A table of band gap, density and volume per atom for crystals that contain fluorine

We calculated the band gap, density and volume per atom of 17 crystals that contain fluorine with r2SCAN, using VASP. The results are shown in the table below. We should keep in mind that the mean atomic mass is not a calculated result. It is simply read off from the formula.

```
crystal             band gap (eV)  density (g/cm³)  volume per atom (Å³)  mean atomic mass (u)
H3F2 (P1)                    9.38              1.2                  11.5                     8
KHF2 (I4/mcm)                7.98              2.4                  13.3                    20
CaF2 (R-3m)                  7.96              3.2                  13.6                    26
H3OF (Pnma)                  7.62              1.7                   7.5                     8
KY3F10 (Fm-3m)               7.62              4.3                  13.7                    35
BaF2 (fluorite)              7.29              4.8                  20.1                    58
KF (rock salt)               6.91              2.6                  18.8                    29
H4NF (P6_3mc)                6.56              1.0                  10.0                     6
KF (zinc blende)             5.74              1.9                  25.3                    29
Rb2ClF (R-3m)                5.49              3.3                  28.5                    56
SeF4 (P2_12_12_1)            4.81              3.3                  15.4                    31
KAgF2 (R-3m)                 2.17              4.6                  16.5                    46
K3OF (Pm-3m)                 1.24              2.0                  25.9                    30
O2F (antifluorite)           0.00              2.9                   9.8                    17
Sc3F (Cu3Au type)            0.00              2.9                  22.0                    38
CaF3 (I4/mmm)                0.00              3.6                  11.2                    24
AgF (CsCl type)              0.00              8.0                  13.2                    63
```

- Of all the crystals in the table, Rb2ClF has the largest volume per atom, at 28.5 Å³, and H3OF has the smallest volume per atom, at 7.5 Å³.
- Comparing any two crystals in the table, the one with the larger volume per atom will usually have the higher mean atomic mass too. This is a general pattern rather than a rule without exceptions.
- We can see an exception when we compare KF (zinc blende) with AgF. KF (zinc blende) has the larger volume per atom (25.3 Å³ against 13.2 Å³), and yet its mean atomic mass of 29 u is lower than the 63 u of AgF.
- If we pick out the 4 crystals that contain hydrogen, their mean volume per atom comes to 10.6 Å³. The others have a mean volume per atom of 18.0 Å³.